Volume per atom, maximum zone-centre phonon frequency without LO shift and density for a set of crystals that contain indium

The volume per atom, maximum zone-centre phonon frequency without LO shift and density given below were computed for 9 crystals that contain indium at the PBE level, with VASP used for all runs.

```
crystal     structure  volume per atom (Å³)  max. phonon at Γ, no LO shift (cm⁻¹)  density (g/cm³)
AlIn4SbP4          Cm                 26.94                                   399              4.5
KInTe2         I4/mcm                 36.24                                   176              4.7
In2CS             R3m                 21.56                                   507              5.3
In2GeSnO7          Cm                 14.36                                   883              5.6
In3Au          P4/mmm                 24.67                                    97              9.1
GaIn2Sb3         Imm2                 34.25                                   194              5.4
AlGaIn2As4       Pmm2                 26.50                                   327              4.9
LiInTe2           R3m                 33.81                                   342              4.6
TaInN2F2        P-4m2                 11.95                                   578              8.4
```

Volume per atom and maximum zone-centre phonon frequency without LO shift run roughly against each other: the crystals with a larger volume per atom mostly have a lower maximum zone-centre phonon frequency without LO shift. Exceptions exist, such as LiInTe2 compared with In3Au. The volume per atom of LiInTe2 (33.81 Å³) is larger than that of In3Au (24.67 Å³), but its maximum zone-centre phonon frequency without LO shift (342 cm⁻¹) is higher than 97 cm⁻¹.